The table lists the density of states near the Fermi level and net spin moment per atom of 10 films with (001) faces, calculated with LDA in VASP 6.6.1. We relax all structures with PBEsol before these calculations.

| crystal | crystal structure | film | DOS within 0.2 eV of the Fermi level (states/eV per atom) | net moment per atom (μB) |
|---|---|---|---|---|
| Mn2PtIr(001) | C2/m | 4.3 Å | 1.517 | 1.73 |
| Ti4VSi3(001) | – | 10 Å, V at the surface | 1.003 | 0.07 |
| Ti4AlSi3(001) | – | 10 Å, Al at the surface | 0.919 | 0.11 |
| MnB(001) | Pnma | 6.1 Å | 0.897 | 0.68 |
| MnGe(001) | P2_13 | 9.4 Å | 0.802 | 0.85 |
| MnSi(001) | P2_13 | 11.2 Å | 0.800 | 0.63 |
| Ni3Cu2O5(001) | – | 10 Å, Cu at the surface | 0.736 | 0.09 |
| FeB(001) | Pnma | 5.9 Å | 0.689 | 0.82 |
| AlFe4Si2(001) | – | 10 Å, Si at the surface | 0.627 | 1.14 |
| FeNi3Si4(001) | – | 9 Å, Fe at the surface | 0.545 | 0.05 |

At 1.73 μB, the net spin moment per atom of Mn2PtIr(001) is the largest in the set. FeNi3Si4(001) has the smallest, 0.05 μB. We see no clear trend linking the net spin moment per atom to the density of states near the Fermi level in these data. Averaged over the 4 crystals that contain manganese, the net spin moment per atom is 0.97 μB. The other crystals average 0.38 μB.